For 13 crystals of three elements, the mean nearest-neighbour distance, c-axis lattice thermal conductivity at 300 K and density were calculated with PET-OMAD-S+D3(BJ) using UPET. The values are given below. Unlike the other columns, the mean atomic mass is taken from the formula rather than from the calculations.

| crystal | structure | mean nearest-neighbour distance (Å) | c-axis lattice thermal conductivity at 300 K (W/(m K)) | mean atomic mass (u) | density (g/cm³) |
|---|---|---|---|---|---|
| BaMg2Sb2 | P-3m1 | 2.959 | 7.03 | 86 | 4.73 |
| ZnCd2Te3 | I-4m2 | 2.694 | 3.32 | 112 | 6.03 |
| CaZn2As2 | P-3m1 | 2.563 | 4.07 | 64 | 5.48 |
| Al2SbP | P-4m2 | 2.444 | 26.73 | 52 | 3.62 |
| Ga2SbP | P-4m2 | 2.428 | 19.24 | 73 | 5.22 |
| GaAlP2 | P3m1 | 2.338 | 37.98 | 40 | 3.33 |
| AlGa3P4 | R3m | 2.335 | 38.22 | 45 | 3.80 |
| YInN2 | I4_1/amd | 2.283 | 10.75 | 58 | 7.30 |
| MgZrN2 | R-3m | 2.210 | 12.69 | 36 | 5.41 |
| Na2HgO2 | I4/mmm | 2.100 | 8.18 | 56 | 6.32 |
| MgZnO2 | P6_3mc | 1.960 | 23.07 | 30 | 4.34 |
| AlInO3 | R3m | 1.930 | 25.90 | 38 | 5.85 |
| Ga3AlN4 | R3m | 1.914 | 79.24 | 37 | 5.53 |

The lowest c-axis lattice thermal conductivity at 300 K is obtained for ZnCd2Te3 (3.32 W/(m K)) and the highest c-axis lattice thermal conductivity at 300 K for Ga3AlN4 (79.24 W/(m K)). A higher c-axis lattice thermal conductivity at 300 K mostly goes together with a lower mean atomic mass in this table. Exceptions exist, such as Al2SbP compared with MgZrN2. The c-axis lattice thermal conductivity at 300 K of Al2SbP (26.73 W/(m K)) is higher than that of MgZrN2 (12.69 W/(m K)), but its mean atomic mass (52 u) is higher than 36 u. The same is seen when AlGa3P4 is compared with MgZnO2. Although the c-axis lattice thermal conductivity at 300 K of AlGa3P4 is higher (38.22 W/(m K) vs. 23.07 W/(m K)), the mean atomic mass of AlGa3P4 is higher, at 45 u compared with 30 u for MgZnO2. Of the crystals listed, 5 contain aluminium. Their mean c-axis lattice thermal conductivity at 300 K is 41.61 W/(m K), against 11.04 W/(m K) for the remainder.